### Computed gap between filled and empty levels and substitution energy for scandium-doped crystals

This table holds gap between filled and empty levels and substitution energy for 10 scandium-doped crystals. The calculations used PBEsol as implemented in Quantum ESPRESSO 7.5.

| crystal | crystal structure | defect | gap between filled and empty levels (eV) | substitution energy (eV) |
|---|---|---|---|---|
| CaIn2O4 | spinel | Sc-doped, cell of 28 atoms | 0.000 | -0.2 |
| SrTiO3 | I4/mcm | Sc-doped, cell of 40 atoms | 0.000 | 1.8 |
| TiSiC2 | P3m1 | Sc-doped, cell of 36 atoms | 0.000 | 1.1 |
| SrCdF4 | R-3m | Sc-doped, cell of 24 atoms | 0.000 | 0.7 |
| InCuO2 | R-3m | Sc-doped, cell of 28 atoms | 0.671 | -4.7 |
| Ga3InO6 | R3 | Sc-doped, cell of 40 atoms | 2.418 | -5.0 |
| AlBN2 | P3m1 | Sc-doped, −2% biaxial strain in the (0001) plane, cell of 32 atoms | 2.780 | 1.5 |
| AlGa3O6 | Cm | Sc-doped, cell of 30 atoms | 2.790 | -3.3 |
| YNbO4 | P2/c | Sc-doped, cell of 24 atoms | 3.325 | 0.9 |
| LaYAl2O6 | Imm2 | Sc-doped, cell of 40 atoms | 3.843 | 1.1 |

There is no clear trend between gap between filled and empty levels and substitution energy among these crystals. For the 3 crystals that contain aluminium, the gap between filled and empty levels averages 3.138 eV. The remaining crystals average 0.916 eV. The gap between filled and empty levels of Sc-doped AlBN2 is 2.780 eV, close to the 2.790 eV of Sc-doped AlGa3O6. Yet the substitution energy is 1.5 eV for Sc-doped AlBN2 and -3.3 eV for Sc-doped AlGa3O6. The defects are neutral. Their energies are for atoms exchanged with the pure elements.